### Values of Poisson's ratio, longitudinal speed of sound and electronic permittivity for crystals that contain aluminium

For 8 crystals that contain aluminium, the table gives the Poisson's ratio, longitudinal speed of sound and electronic permittivity, all calculated in VASP 6.6.1 at the LDA level.

| crystal | Poisson's ratio | longitudinal speed of sound (km/s) | electronic relative permittivity |
|---|---|---|---|
| Al2AsP (R3m) | 0.2733 | 6.7 | 8.87 |
| Sc2AlInN4 (P2/m) | 0.2476 | 8.5 | 8.43 |
| AlP (zinc blende) | 0.2767 | 8.0 | 8.32 |
| Sc2Al3GaN6 (P3m1) | 0.2261 | 9.9 | 7.50 |
| ScAlBi2O6 (R3) | 0.2876 | 5.3 | 6.31 |
| AlCuO2 (R-3m) | 0.3051 | 7.7 | 5.60 |
| AlInO3 (R32) | 0.3068 | 7.5 | 4.04 |
| LuAl2GaO6 (R3) | 0.2991 | 7.1 | 3.88 |

The highest electronic permittivity in the table belongs to Al2AsP, at 8.87, and the lowest electronic permittivity belongs to LuAl2GaO6, at 3.88. In most cases, the crystals with a higher Poisson's ratio show a lower electronic permittivity.

Al2AsP and Sc2Al3GaN6 go against the trend. With 0.2733 against 0.2261, Al2AsP has the higher Poisson's ratio, yet its electronic permittivity of 8.87 is higher than the 7.50 of Sc2Al3GaN6. The 4 crystals that contain oxygen have a mean electronic permittivity of 4.96, the others one of 8.28.